Values of densities of states near the Fermi level in crystals that contain molybdenum

For 12 crystals that contain molybdenum, the table reports the densities of states near the Fermi level as calculated with LAK in VASP 6.6.1. The geometries rest on a prior relaxation with PBEsol, a different method from the one used for the values. Unlike the other columns, the mean atomic mass follows directly from the formula, not from the calculations.

\begin{tabular}{lrr}
\hline
crystal & mean atomic mass (u) & DOS within 0.2 eV of the Fermi level (states/eV per atom) \\
\hline
Ti2MoN3 (Immm) & 38.95 & 0.41 \\
Ti2VMo2N5 (I4mm) & 40.86 & 0.47 \\
MoO2 (P4\_2/mnm) & 42.65 & 0.30 \\
MoC (WC type) & 53.98 & 0.18 \\
Hf2Mo2CN3 (P-6m2) & 75.36 & 0.48 \\
WMoN2 (P-3m1) & 76.95 & 0.42 \\
Ta3Mo3N4 (P4mm) & 88.67 & 0.28 \\
HfMoSi (Ima2) & 100.84 & 0.48 \\
Mn3Pt2Mo3 (P-6m2) & 105.35 & 0.83 \\
TaMo (R-3m) & 138.45 & 0.83 \\
WMo (R-3m) & 139.90 & 0.65 \\
Ta2W3Mo (Cmm2) & 168.23 & 0.50 \\
\hline
\end{tabular}

The density of states near the Fermi level and the mean atomic mass mostly rise together: a higher density of states near the Fermi level usually comes with a higher mean atomic mass. Compared with Ta3Mo3N4, Ti2VMo2N5 has a higher density of states near the Fermi level (0.47 states/eV per atom against 0.28 states/eV per atom) and still a mean atomic mass that is lower (40.86 u against 88.67 u).